## Calculated density of states near the Fermi level, maximum atomic spin moment and degree of spin polarisation near the Fermi level of crystals of space group P-6m2

For 9 crystals of space group P-6m2, the density of states near the Fermi level, maximum atomic spin moment and degree of spin polarisation near the Fermi level were computed with LDA, using GPAW. The results are given in the table. The crystal structures had been relaxed with rev-vdW-DF2 before these calculations. Unlike the other columns, the mean atomic mass follows from the chemical formula and needs no calculation.

```
crystal,mean atomic mass (u),DOS within 0.2 eV of the Fermi level (states/eV per atom),max. spin moment of an atom (μB),degree of spin polarisation (%)
CrMoTe4,109.7,0.58,1.901,31
NbFeSe4,77.4,0.72,1.524,15
VPtTe2Se2,109.9,0.78,0.138,6
TiMoTe2S2,77.2,0.78,0.096,11
VTeSe,85.8,0.78,0.659,22
MoSbF,78.9,0.86,1.580,44
TaCrTe4,123.9,0.86,2.134,27
NbVTe2Se2,92.8,0.89,0.622,4
WMoBi2Br2,142.9,1.12,0.098,3
```

Looking at the maximum atomic spin moment column, the largest value is 2.134 μB for TaCrTe4 and the smallest is 0.096 μB for TiMoTe2S2. The degree of spin polarisation near the Fermi level and the maximum atomic spin moment tend to go together in this table: a higher degree of spin polarisation near the Fermi level usually comes with a larger maximum atomic spin moment. The trend does not hold for TiMoTe2S2 and NbVTe2Se2. The degree of spin polarisation near the Fermi level is 11 % for TiMoTe2S2 and 4 % for NbVTe2Se2, while the maximum atomic spin moment is 0.096 μB and 0.622 μB respectively, so the maximum atomic spin moment of TiMoTe2S2 is smaller. If we separate out the 3 crystals that contain vanadium, their mean maximum atomic spin moment comes to 0.473 μB, against 1.222 μB for the rest.